Listed below are the outward shift of the neighbours and gap between filled and empty levels of 6 point defects in crystals that contain nitrogen. None of the values is taken from experiment: each was calculated with PBEsol, with VASP used for the runs.

| crystal | crystal structure | defect | mean outward shift of neighbours (Å) | gap between filled and empty levels (eV) |
|---|---|---|---|---|
| YGa3N4 | P-43m | Ga-on-Y antisite, cell of 32 atoms | -0.2 | 1.3 |
| CrH12IN4Cl2 | C2/m | Cl vacancy, cell of 39 atoms | 0.0 | 0.9 |
| AlGa2In3N6 | P3m1 | Ga-on-In antisite (site 1 of 3), cell of 36 atoms | -0.2 | 0.3 |
| Al2GaIn3N6 | P3m1 | In-on-Al antisite (site 2 of 2), cell of 36 atoms | 0.2 | 0.3 |
| ScIn3N4 | Pm-3m | Sc vacancy, cell of 31 atoms | 0.2 | 0.0 |
| Li12WMoN8 | P-4m2 | Li vacancy (site 1 of 4), cell of 43 atoms | 0.1 | 0.0 |

- For the 3 crystals that contain gallium, the outward shift of the neighbours averages -0.1 Å. The remaining crystals average 0.1 Å.
- As a rule, though not without exceptions, the outward shift of the neighbours is smaller for those crystals whose gap between filled and empty levels is larger.
- Exceptions do occur. For the Cl vacancy in CrH12IN4Cl2, a gap between filled and empty levels of 0.9 eV is found together with an outward shift of the neighbours of 0.0 Å, and for the Ga-on-In antisite in AlGa2In3N6, a gap between filled and empty levels of 0.3 eV together with an outward shift of the neighbours of -0.2 Å. Thus the Cl vacancy in CrH12IN4Cl2 has the larger gap between filled and empty levels, but its outward shift of the neighbours is larger.